### Density of states near the Fermi level, mean nearest-neighbour distance and work function in a set of sheets that contain selenium

For 10 sheets that contain selenium, I calculated density of states near the Fermi level, mean nearest-neighbour distance and work function with PBEsol in CP2K, and the table collects them.

| crystal | DOS within 0.2 eV of the Fermi level (states/eV per atom) | mean nearest-neighbour distance (Å) | work function (eV) |
|---|---|---|---|
| LuNbSe4 | 0.2 | 2.620 | 5.665 |
| WSnSe4 | 0.3 | 2.583 | 5.230 |
| ReWSe4 | 0.4 | 2.517 | 4.283 |
| ReMoSe4 | 0.4 | 2.514 | 4.291 |
| TaWSe4 | 0.6 | 2.553 | 5.329 |
| NbWSe4 | 0.6 | 2.550 | 5.377 |
| V3Se4S2 | 0.6 | 2.389 | 5.171 |
| Nb3Se4S2 | 0.6 | 2.526 | 5.130 |
| FeRuSeC | 0.8 | 2.117 | 4.750 |
| TaSe2 | 0.8 | 2.596 | 5.490 |

By and large, the mean nearest-neighbour distance is larger for crystals whose work function is larger. Compare NbWSe4 with WSnSe4: NbWSe4 has the larger work function, 5.377 eV against 5.230 eV, while its mean nearest-neighbour distance of 2.550 Å is smaller than the 2.583 Å of WSnSe4.